## Calculated lattice parameter b, density and lattice parameter a of crystals of space group C222 that contain silicon

Calculations with PET-OMAD-S+D3(BJ) in UPET were carried out for 7 crystals of space group C222 that contain silicon, and the resulting lattice parameter b, density and lattice parameter a are collected below.

```
crystal    b (Å)  density (g/cm³)   a (Å)
Cr2MoSi6  7.6131             5.76  4.4127
WMo2Si6   7.8361             7.83  4.5257
W2MoSi6   7.8442             9.06  4.5250
Si2GeO6   9.0047             2.86  5.1272
TiSi2O6   9.3784             2.37  5.1371
Si2SnO6   9.4337             3.12  5.2073
HfSi2O6   9.7902             3.64  5.1606
```

Values of the lattice parameter b range from 7.6131 Å for Cr2MoSi6 to 9.7902 Å for HfSi2O6. A larger lattice parameter b mostly goes with a larger lattice parameter a. One departure from this is found for W2MoSi6 compared with WMo2Si6. The lattice parameter b is larger for W2MoSi6 (7.8442 Å against 7.8361 Å), but the lattice parameter a is smaller (4.5250 Å against 4.5257 Å). A mean lattice parameter b of 7.7645 Å is obtained for the 3 crystals that contain molybdenum, compared with 9.4017 Å for the rest.